Table of formation energy and minimum direct gap for crystals of three elements

The formation energy and minimum direct gap shown for these 10 crystals of three elements come from HSE06 calculations run in VASP 6.6.1.

```
crystal,structure,formation energy (eV/atom),minimum direct gap (eV)
SrB2C2,I4/mcm,-0.33,1.393
GaAlSb2,I-42d,-0.26,1.480
CsBaI3,Cmcm,-1.97,4.879
ScAuSe2,R-3m,-1.23,2.470
YNbO4,I4_1/a,-3.37,5.745
Ba4PbO5,I4/m,-2.27,3.476
VCuO3,R-3,-1.78,1.803
In4AsP3,P3m1,-0.33,1.073
Li9BiSb2,Immm,-0.69,1.188
TlPbBr3,R-3c,-1.01,3.066
```

Crystals with a larger minimum direct gap tend to have a lower formation energy, though not in every case. GaAlSb2 runs against this: its minimum direct gap is larger than that of Li9BiSb2 (1.480 eV against 1.188 eV), yet its formation energy is higher (-0.26 eV/atom against -0.69 eV/atom). A further exception: TlPbBr3 has a larger minimum direct gap than VCuO3 (3.066 eV against 1.803 eV), while the formation energy of TlPbBr3 (-1.01 eV/atom) is higher than that of VCuO3 (-1.78 eV/atom). YNbO4 has the largest minimum direct gap in the table (5.745 eV). The smallest belongs to In4AsP3 (1.073 eV).